**Computed values of defect formation energy and density of states near the Fermi level for silicon vacancies**

Below are 20 silicon vacancies with their defect formation energy and density of states near the Fermi level. All values are calculated, with PBEsol in Quantum ESPRESSO.

| crystal | crystal structure | defect | defect formation energy (eV) | DOS within 0.4 eV of the Fermi level (states/eV per atom) |
|---|---|---|---|---|
| LaNi2Si | R-3m | Si vacancy, cell of 31 atoms | 3.564 | 0.75 |
| Ti2SiGe | Pmmm | Si vacancy, cell of 31 atoms | 2.110 | 0.71 |
| PtRuRe2Si2 | Pmn2_1 | Si vacancy (next to 3 Pt, 5 Re and 1 Ru), cell of 23 atoms | 2.745 | 0.58 |
| MoSiC2 | P-4m2 | Si vacancy, cell of 31 atoms | 2.197 | 0.54 |
| BaSi2 | P6/mmm | Si vacancy, cell of 35 atoms | -0.273 | 0.49 |
| ZrSi | Cmcm | Si vacancy, cell of 23 atoms | 3.114 | 0.48 |
| Pt2Si | P31m | Si vacancy (site 2 of 2), cell of 26 atoms | 3.041 | 0.41 |
| Ta5Si3 | I4/mcm | Si vacancy (10-fold site), cell of 31 atoms | 4.421 | 0.37 |
| Co3NiSi8 | Cmmm | Si vacancy (next to 4 Co), cell of 23 atoms | 2.747 | 0.35 |
| NbSiP | P4/nmm | Si vacancy, cell of 23 atoms | 1.895 | 0.35 |
| W2MoSi6 | Fmmm | Si vacancy (next to 1 Mo, 5 Si and 4 W), cell of 26 atoms | 3.087 | 0.35 |
| W3Si4Ge2 | Fmm2 | Si vacancy (next to 2 Ge, 3 Si and 5 W), cell of 26 atoms | 2.518 | 0.34 |
| TaSiC2 | P3m1 | Si vacancy (site 3 of 3), cell of 35 atoms | 5.088 | 0.34 |
| ZrTi3Si8 | Amm2 | Si vacancy (next to 2 Si, 4 Ti and 2 Zr), cell of 35 atoms | 1.306 | 0.31 |
| WMoSi4 | Cmmm | Si vacancy (next to 3 Mo, 5 Si and 2 W), cell of 35 atoms | 3.108 | 0.30 |
| CoNi3Si8 | Pmmm | Si vacancy (next to 2 Co, 2 Ni and 6 Si), cell of 23 atoms | 1.995 | 0.27 |
| SiSn | R3m | Si vacancy (site 2 of 5), cell of 29 atoms | 1.910 | 0.23 |
| Si5GeSnC5 | P3m1 | Si vacancy (site 4 of 5), cell of 35 atoms | 6.646 | 0.23 |
| Si4Ge5Sn | R3m | Si vacancy (site 2 of 4), cell of 29 atoms | 2.541 | 0.21 |
| Si7Ge | R3 | Si vacancy (site 1 of 3), cell of 31 atoms | 1.488 | 0.18 |

Knowing the defect formation energy of a crystal in this table tells little about its density of states near the Fermi level. A mean defect formation energy of 4.644 eV is found for the 3 crystals that contain carbon, against 2.430 eV for the remaining ones.

I consider only neutral defects, with energies given for atoms exchanged with the pure elements.